This table collects calculated net spin moment per atom and degree of spin polarisation near the Fermi level for 11 crystals of three elements, obtained with WC as implemented in GPAW 26.7.0. With PBE, the crystal structures had been relaxed prior to the calculations reported here. No calculation is needed for the mean atomic mass, which is determined by the formula.

| crystal | structure | net moment per atom (μB) | mean atomic mass (u) | degree of spin polarisation (%) |
|---|---|---|---|---|
| KTiS2 | R-3m | 0.2 | 38 | 48 |
| TiCr2Ga6 | C222 | 0.5 | 63 | 33 |
| LaCo2P2 | I4/mmm | 0.2 | 64 | 35 |
| MnMoN2 | P-6m2 | 0.7 | 45 | 54 |
| MnFe2Pt3 | P4/mmm | 1.8 | 125 | 33 |
| LaCeH6 | R-3m | 0.1 | 36 | 98 |
| Co2NiAg | P4mm | 1.0 | 71 | 66 |
| InCoNi | P6_3/mmc | 0.3 | 77 | 48 |
| CoNiSi | half-Heusler | 0.5 | 49 | 63 |
| Zn2CrTe3 | Imm2 | 0.7 | 94 | 100 |
| Fe2Ni3Pt3 | Cmmm | 1.2 | 109 | 54 |

Sorting the entries by mean atomic mass gives no recognizable pattern in the degree of spin polarisation near the Fermi level.